Calculated minimum optical phonon frequency and mean nearest-neighbour distance for crystals that contain aluminium

For 12 crystals that contain aluminium we computed the minimum optical phonon frequency and mean nearest-neighbour distance with PBEsol in VASP 6.6.1, and the results are collected in the table.

```
crystal     structure  min. optical phonon at Γ (cm⁻¹)  mean nearest-neighbour distance (Å)
Y2ScAlN4         R-3m                           104.02                               2.2575
Al3SbAs2         Imm2                            70.88                               2.4919
InAlN2          P-4m2                           202.14                               1.9751
AlGaSe3           R-3                            63.78                               2.5152
AlNiCuRu         P4mm                           173.04                               2.4786
TiAlCoAg         P4mm                           105.55                               2.5460
AlNi3           Fm-3m                           190.24                               2.4233
Al4NiCu2Pt       Pmmm                            80.32                               2.5448
YAl2N3          P-3m1                           138.11                               2.1376
AlB2Sb3          Imm2                            54.14                               2.3374
Al2NiMo       Heusler                           183.50                               2.5890
Al3InNi4        Im-3m                            84.88                               2.5400
```

For this set of crystals there is no obvious connection between the mean nearest-neighbour distance and the minimum optical phonon frequency.